The table below lists 6 point defects in crystals that contain oxygen with their maximum gap near the Fermi level and substitution energy, all calculated with PBEsol in VASP 6.6.1.

```
crystal	crystal structure	defect	max. gap near the Fermi level (eV)	substitution energy (eV)
Ba2LaNbO6	C2/m	S-doped, cell of 40 atoms	2.8	3.053
HfTi3O8	C222	Nb-doped, cell of 36 atoms	2.4	1.371
MnCO3	R-3c	Cu-doped, cell of 40 atoms	1.7	1.890
MgZnO2	C2	Ga-doped, cell of 36 atoms	1.6	-0.031
K2TaSbO6	Fm-3m	F-doped, cell of 40 atoms	1.5	0.281
Mg3CdO4	P4/mmm	F-doped, −1% biaxial strain in the (001) plane, cell of 32 atoms	0.6	1.082
```

Of all entries, S-doped Ba2LaNbO6 has the largest maximum gap near the Fermi level (2.8 eV), while the maximum gap near the Fermi level of F-doped Mg3CdO4 is smallest (0.6 eV). There is a tendency for the maximum gap near the Fermi level to be larger where the substitution energy is higher. F-doped Mg3CdO4 and Ga-doped MgZnO2 go against this: the substitution energy of F-doped Mg3CdO4 is higher (1.082 eV against -0.031 eV), yet its maximum gap near the Fermi level is smaller (0.6 eV against 1.6 eV).

The defects are neutral, and their energies are for atoms exchanged with the pure elements.